**Computed ionisation energy, band gap and electron affinity of films with (100) faces that contain germanium**

Each row of the table is one of 8 films with (100) faces that contain germanium, and the columns give the ionisation energy, band gap and electron affinity. All values come from calculations with LDA, run in CP2K 2026.2. The calculations use structures that had first been relaxed with PBE.

```
crystal          crystal structure              film  ionisation energy (eV)  band gap (eV)  electron affinity (eV)
GeSnO4(100)                P-42_1m             4.7 Å                    8.22           2.01                    6.21
SiGe6(100)                    C2/m  16.3 Å, H-capped                    4.23           0.55                    3.69
TiGeO4(100)                   Cmmm            13.0 Å                    7.92           1.43                    6.49
Si3GeC2(100)                  Imm2             9.7 Å                    5.34           0.51                    4.83
Si2Ge3Sn(100)                I-4m2   8.2 Å, H-capped                    4.25           0.91                    3.34
Sc2GeTe3Se(100)               Imm2             8.7 Å                    5.04           0.52                    4.52
Si4Ge(100)                    C2/m  16.9 Å, H-capped                    4.67           0.89                    3.78
Ge3SnPb2(100)                I-4m2             4.5 Å                    4.59           0.41                    4.18
```

In most cases, a crystal whose electron affinity is larger also has an ionisation energy that is higher, although there are exceptions. Compare SiGe6(100) with Si2Ge3Sn(100). Although SiGe6(100) has the larger electron affinity (3.69 eV, against 3.34 eV for Si2Ge3Sn(100)), its ionisation energy of 4.23 eV is lower than the 4.25 eV of Si2Ge3Sn(100). Among the crystals, 4 contain silicon. Their mean electron affinity is 3.91 eV, compared with 5.35 eV for the others. Of all crystals in the table, TiGeO4(100) has the largest electron affinity (6.49 eV) and Si2Ge3Sn(100) the smallest (3.34 eV).